### Computed maximum zone-centre phonon frequency without LO shift and mean nearest-neighbour distance for crystals of space group I-42m

The following table contains calculated maximum zone-centre phonon frequency without LO shift and mean nearest-neighbour distance for 12 crystals of space group I-42m. The calculations were done with PET-OMAD-S in UPET 0.3.1.

```
crystal	max. phonon at Γ, no LO shift (cm⁻¹)	mean nearest-neighbour distance (Å)
InB3P4	731	2.0487
Li3PS4	531	2.1918
Au3PS4	427	2.2389
K3AsS4	402	2.5379
Cu2HgSiSe4	401	2.3753
Li3BiTe4	374	2.7030
AlCd2AgSe4	339	2.4883
MgAg2SnSe4	275	2.5792
ZnCu2GeSe4	258	2.3855
Na2CdSnTe4	189	2.9550
CsAg2SbTe4	185	2.8834
NaAg2SbTe4	179	2.8005
```

Crystals with a larger mean nearest-neighbour distance tend to have a lower maximum zone-centre phonon frequency without LO shift, although the trend is not without exceptions. For Li3BiTe4 and ZnCu2GeSe4, the trend is reversed: Li3BiTe4 has the larger mean nearest-neighbour distance of the two (2.7030 Å and 2.3855 Å), but the maximum zone-centre phonon frequency without LO shift of Li3BiTe4 (374 cm⁻¹) is higher than that of ZnCu2GeSe4 (258 cm⁻¹). The smallest mean nearest-neighbour distance in this set is that of InB3P4 (2.0487 Å), and the largest is that of Na2CdSnTe4 (2.9550 Å).